Computed values for crystals of two elements: minimum direct gap, volume per atom, Poisson's ratio and bulk modulus

This table lists the minimum direct gap, volume per atom, Poisson's ratio and bulk modulus of 11 crystals of two elements. All values were calculated with r2SCAN in GPAW.

| crystal | minimum direct gap (eV) | volume per atom (Å³) | Poisson's ratio | bulk modulus (GPa) |
|---|---|---|---|---|
| Si3Ge (Cmcm) | 0.77 | 20.820 | 0.2142 | 93 |
| CdTe (zinc blende) | 1.18 | 34.952 | 0.3410 | 41 |
| Cs3Bi (Fm-3m) | 1.19 | 51.523 | 0.3004 | 10 |
| Cu2S (Pn-3m) | 1.67 | 19.725 | 0.4921 | 73 |
| BeSe (NiAs type) | 3.01 | 14.852 | 0.3953 | 91 |
| GeC (wurtzite) | 3.32 | 11.945 | 0.1734 | 196 |
| Li2Te (antifluorite) | 3.78 | 23.195 | 0.2047 | 27 |
| BeTe (zinc blende) | 4.04 | 22.594 | 0.2130 | 60 |
| MgO (zinc blende) | 4.34 | 11.934 | 0.3230 | 125 |
| BeSe (wurtzite) | 4.58 | 17.288 | 0.2202 | 81 |
| CsF (zinc blende) | 5.70 | 35.558 | 0.4438 | 16 |

A rough rule holds in this set. A higher bulk modulus tends to come with a smaller volume per atom. Treat it as a tendency only. Not every pair follows the trend. For Si3Ge the bulk modulus is 93 GPa and the volume per atom is 20.820 Å³. For BeSe (wurtzite) they are 81 GPa and 17.288 Å³. So Si3Ge has the higher bulk modulus, but its volume per atom is larger. Start with the extremes. GeC has the highest bulk modulus in the table, at 196 GPa. Cs3Bi has the lowest, at 10 GPa.